Crystals of space group R3m that contain nitrogen: calculated Fermi velocity and mean nearest-neighbour distance

The table lists the Fermi velocity and mean nearest-neighbour distance of 8 crystals of space group R3m that contain nitrogen. We calculate all values with rev-vdW-DF2 in VASP 6.6.1.

| crystal | mean Fermi velocity (×10⁵ m/s) | mean nearest-neighbour distance (Å) |
|---|---|---|
| RuSnN2 | 2.62 | 2.010 |
| BaRuN2 | 2.65 | 2.041 |
| TiVCN | 4.21 | 2.084 |
| AlGaSbN | 10.44 | 2.121 |
| AlInBrN | 5.34 | 2.129 |
| TiNbCN | 6.12 | 2.161 |
| TiTaCN | 6.56 | 2.162 |
| AlAuIN | 6.35 | 2.467 |

Of all entries, AlGaSbN shows the highest Fermi velocity, at 10.44 ×10⁵ m/s, while RuSnN2 shows the lowest Fermi velocity, at 2.62 ×10⁵ m/s. A larger mean nearest-neighbour distance mostly goes with a higher Fermi velocity in this set. The trend does not hold for TiNbCN and AlGaSbN. Although the mean nearest-neighbour distance of TiNbCN is larger (2.161 Å against 2.121 Å), its Fermi velocity is lower (6.12 ×10⁵ m/s against 10.44 ×10⁵ m/s). Although the mean nearest-neighbour distance of AlGaSbN (2.121 Å) is close to that of AlInBrN (2.129 Å), their Fermi velocity differs clearly, at 10.44 ×10⁵ m/s and 5.34 ×10⁵ m/s. Along the series TiVCN 4.21 ×10⁵ m/s, TiNbCN 6.12 ×10⁵ m/s, TiTaCN 6.56 ×10⁵ m/s, only one element changes, moving down a group, and the Fermi velocity rises at each step.